## Table: density of states near the Fermi level and work function for films that contain palladium

Below are 6 films that contain palladium with their density of states near the Fermi level and work function, as calculated in SIESTA with PBEsol. These calculations start from structures that had already been relaxed with PBE.

| crystal | crystal structure | film | DOS within 0.2 eV of the Fermi level (states/eV per atom) | work function (eV) |
|---|---|---|---|---|
| VNiPd(110) | Imm2 | 4.3 Å | 0.98 | 4.605 |
| Ni3Pd2PtSi3(010) | Amm2 | 21.3 Å | 0.28 | 4.690 |
| PdSb2(001) | Pa-3 | 9.8 Å | 0.42 | 4.419 |
| Co2Pd(10-10) | P6_3/mmc | 14.5 Å | 1.31 | 4.345 |
| Ba2PdO3(100) | Immm | 5.8 Å | 0.34 | 1.800 |
| NiPdSi2(010) | Pmc2_1 | 5.9 Å | 0.57 | 4.216 |

The density of states near the Fermi level and the work function show no obvious trend against each other in this set. In terms of density of states near the Fermi level, Ni3Pd2PtSi3(010) sits at the low end with 0.28 states/eV per atom and Co2Pd(10-10) at the high end with 1.31 states/eV per atom.